# Change in volume per atom and distance to the site's neighbours for point defects in crystals that contain carbon: calculated values

The table below lists change in volume per atom and distance to the site's neighbours for 11 point defects in crystals that contain carbon, all calculated with LAK in VASP 6.6.1.

| crystal | crystal structure | defect | change in volume (%) | mean distance to neighbours (Å) |
|---|---|---|---|---|
| SiC | P3m1 | 20% P | -1.5 | 1.85 |
| Si5Ge3Sn3C5 | Pm | 20% B | 1.4 | 1.92 |
| Si2GeC | P3m1 | 12.5% B | 0.3 | 2.07 |
| HfTiC2 | C2/m | 25% Nb | 1.1 | 2.27 |
| Hf2TiC3 | Immm | 16.7% N | -1.1 | 2.29 |
| Zr2CS | P6_3/mmc | 25% Hf | -1.3 | 2.30 |
| Zr3Ta2C5 | R-3m | 20% N | -1.4 | 2.34 |
| Ti3VC2N2 | R3m | 12.5% S | 3.2 | 2.36 |
| Hf2CN | P4/mmm | 25% S | 5.7 | 2.47 |
| Ti4WC5 | R-3m | 20% P | 9.3 | 2.51 |
| NbC | rock salt | 12.5% Cl | 7.0 | 2.54 |

The largest change in volume per atom in the table belongs to Ti4WC5 with 20% P (9.3 %), the smallest to SiC with 20% P (-1.5 %). The change in volume per atom and the distance to the site's neighbours move in the same direction for most of these crystals, with a larger change in volume per atom generally meaning a larger distance to the site's neighbours. The tendency does not hold for Si5Ge3Sn3C5 with 20% B and Zr3Ta2C5 with 20% N. The change in volume per atom is 1.4 % for Si5Ge3Sn3C5 with 20% B and -1.4 % for Zr3Ta2C5 with 20% N, while the distance to the site's neighbours is 1.92 Å and 2.34 Å respectively, so the distance to the site's neighbours of Si5Ge3Sn3C5 with 20% B is smaller.